### Crystals that contain hafnium compared by mean nearest-neighbour distance, density and density of states near the Fermi level

For 11 crystals that contain hafnium, the mean nearest-neighbour distance, density and density of states near the Fermi level were calculated in GPAW at the PBE level and are listed below. The mean atomic mass is not a calculated result. It follows directly from the formula. Some of these crystals exist only on paper, and calculations like these do not tell which ones can be made.

| crystal | structure | mean nearest-neighbour distance (Å) | density (g/cm³) | DOS within 0.2 eV of the Fermi level (states/eV per atom) | mean atomic mass (u) |
|---|---|---|---|---|---|
| HfMo2 | cubic Laves | 2.8309 | 11.337 | 0.54 | 123.46 |
| YHfRu2 | P4/mmm | 2.8411 | 10.627 | 0.42 | 117.38 |
| Hf3Al2WC2 | P3m1 | 2.3925 | 10.501 | 0.31 | 99.66 |
| HfWSe8 | P422 | 2.5923 | 7.063 | 0.29 | 99.41 |
| Hf2SiC | Pmm2 | 2.4320 | 10.047 | 0.39 | 99.27 |
| HfNbGe4 | F222 | 2.6917 | 9.060 | 0.32 | 93.65 |
| HfTaCo4Ge4 | Cmmm | 2.4204 | 10.276 | 0.61 | 88.57 |
| HfPdRuSi2 | I-4m2 | 2.4794 | 9.405 | 0.42 | 88.43 |
| HfNiGe5 | P4/mmm | 2.6011 | 8.032 | 0.58 | 85.76 |
| Hf2Ti2CN3 | Pmm2 | 2.1860 | 9.586 | 0.37 | 63.34 |
| HfSi3Ge2C2 | Cmm2 | 2.0711 | 5.446 | 0.28 | 54.00 |

By and large, mean atomic mass increases along with density across these crystals. One exception: Hf2Ti2CN3 has the higher density (9.586 g/cm³ against 7.063 g/cm³ for HfWSe8), yet its mean atomic mass (63.34 u) is lower than that of HfWSe8 (99.41 u). Why is HfWSe8 less dense than Hf2Ti2CN3 when its atoms are heavier? Each atom takes up more room, 23.371 Å³ against 10.973 Å³, and that accounts for it. Density ranges from 5.446 g/cm³ for HfSi3Ge2C2 up to 11.337 g/cm³ for HfMo2. The 4 crystals that contain germanium have a mean density of 8.204 g/cm³. The others average 9.795 g/cm³.